I calculated the maximum atomic spin moment and maximum gap near the Fermi level of 6 point defects in crystals that contain oxygen with optPBE-vdW, using VASP 6.6.1, and collected the results in the following table. Before these calculations, all structures had been relaxed with r2SCAN.

```
crystal,crystal structure,defect,max. spin moment of an atom (μB),max. gap near the Fermi level (eV)
SiO2,I-42d,25% Li,0.589,3.71
SrRuP2O8,C2/m,"As-doped, cell of 36 atoms",1.404,1.13
Ba2TiPbO6,Fm-3m,"N-doped, cell of 30 atoms",0.541,0.62
CuMoO4,P-1,"F-doped, cell of 24 atoms",0.520,0.54
Sr3V2O8,R-3m,"Sc-doped, cell of 52 atoms",0.131,3.43
Ba3MgTaNbO9,P3m1,"Nb interstitial, cell of 31 atoms",1.606,1.53
```

Of all the crystals in the table, the Nb interstitial in Ba3MgTaNbO9 had the largest maximum atomic spin moment (1.606 μB), and Sc-doped Sr3V2O8 had the smallest maximum atomic spin moment (0.131 μB). No clear relation between maximum atomic spin moment and maximum gap near the Fermi level could be seen in this table.